The minimum optical phonon frequency and bulk modulus of 9 crystals that contain copper in this table come from SevenNet-0 calculations in SevenNet 0.13.0.

```
crystal,min. optical phonon at Γ (cm⁻¹),bulk modulus (GPa)
TiNbCu2 (P4mm),135,164
CoCuSiGe (Pmn2_1),83,147
Ni3Cu3Sn2 (Pmm2),78,141
Zn4CuO5 (I-4m2),72,131
AlCu4Si (P-6m2),-41,130
Cu7Ir (P-6m2),-61,126
Cu2AgSn (Amm2),34,98
Al8Cu3Ir (C2),49,95
InCuSeS (Cc),53,52
```

Crystals with a higher bulk modulus mostly have a higher minimum optical phonon frequency as well. Compare AlCu4Si and InCuSeS: the bulk modulus is higher for AlCu4Si (130 GPa, against 52 GPa), but the minimum optical phonon frequency is lower (−41 cm⁻¹, against 53 cm⁻¹).

Where the table shows a negative frequency, the mode is imaginary. The structure in this form is then not stable.